## Mean nearest-neighbour distance and formation energy computed for crystals of space group I4/mmm that contain sulfur

This table contains calculated values of the mean nearest-neighbour distance and formation energy for 11 crystals of space group I4/mmm that contain sulfur. The calculations were made with LDA in VASP 6.6.1. The mean atomic mass column follows directly from the formula, not from the calculations.

```
crystal        mean nearest-neighbour distance (Å)  mean atomic mass (u)  formation energy (eV/atom)
Sn4Pb4TeSe3S4                               2.9366                112.27                     -0.4768
Pb5Te2S3                                    2.9247                138.74                     -0.4603
Sn3TeS2                                     2.8454                 91.31                     -0.3738
Sn5Te2S3                                    2.8245                 94.49                     -0.3701
Cd5SeS4                                     2.6635                 76.93                     -0.5661
Cd3TeS2                                     2.6493                 88.16                     -0.4170
Ge5Te2S3                                    2.6338                 71.45                     -0.1691
Ge5SeS4                                     2.6241                 57.04                     -0.3161
Bi2SO2                                      2.4617                 96.40                     -1.2452
Na2Ta2S5O                                   2.4196                 58.42                     -1.2618
Nb2S5                                       2.3017                 49.44                     -0.5559
```

Among the crystals listed, the mean nearest-neighbour distance is largest for Sn4Pb4TeSe3S4 at 2.9366 Å and smallest for Nb2S5 at 2.3017 Å. A tendency is seen for the mean atomic mass to be higher in crystals whose mean nearest-neighbour distance is larger.

An exception is Cd5SeS4: its mean nearest-neighbour distance is larger than that of Bi2SO2 (2.6635 Å against 2.4617 Å), yet its mean atomic mass is lower (76.93 u against 96.40 u). For Ge5Te2S3 2.6338 Å, Sn5Te2S3 2.8245 Å, Pb5Te2S3 2.9247 Å, differing only in one element taken down a group, each step raises the mean nearest-neighbour distance.